The table gives the minimum direct gaps calculated for 15 crystals that contain gallium. The calculations were performed with GPAW at the PBEsol+D3(BJ) level. The crystal structures had been relaxed beforehand with PBEsol. Unlike the other columns, the mean atomic mass is determined by the composition alone and was not calculated.

| crystal | structure | mean atomic mass (u) | minimum direct gap (eV) |
|---|---|---|---|
| Al3GaB2N6 | P31m | 21 | 3.9 |
| Al2GaN3 | P6_3mc | 28 | 3.3 |
| Al3Ga5N8 | P3m1 | 34 | 2.5 |
| Ga2O3 | C2/m | 37 | 2.2 |
| GaInO3 | P6_3/mmc | 47 | 1.7 |
| Al2GaAsP2 | I-4m2 | 43 | 1.6 |
| AlGa2InS6 | Cm | 47 | 1.5 |
| Al2GaAsP2 | Imm2 | 43 | 1.5 |
| Al3GaB2P6 | P31m | 30 | 1.3 |
| GaInP2 | P-4m2 | 62 | 1.0 |
| Ga2AsP | P3m1 | 61 | 0.9 |
| GaInP2 | R3m | 62 | 0.7 |
| GaInN2 | R-3m | 53 | 0.6 |
| GaInAsP | Pmm2 | 73 | 0.3 |
| GaInN2 | R3m | 53 | 0.2 |

On the whole, crystals with a larger minimum direct gap are found to have a lower mean atomic mass. Contrary to this tendency, GaInO3 has a larger minimum direct gap than Al3GaB2P6 (1.7 eV against 1.3 eV), while its mean atomic mass is higher (47 u against 30 u). The minimum direct gap ranges from 0.2 eV for GaInN2 (R3m) to 3.9 eV for Al3GaB2N6. For the 7 crystals that contain indium, the minimum direct gap averages 0.9 eV, against 2.1 eV for all other entries.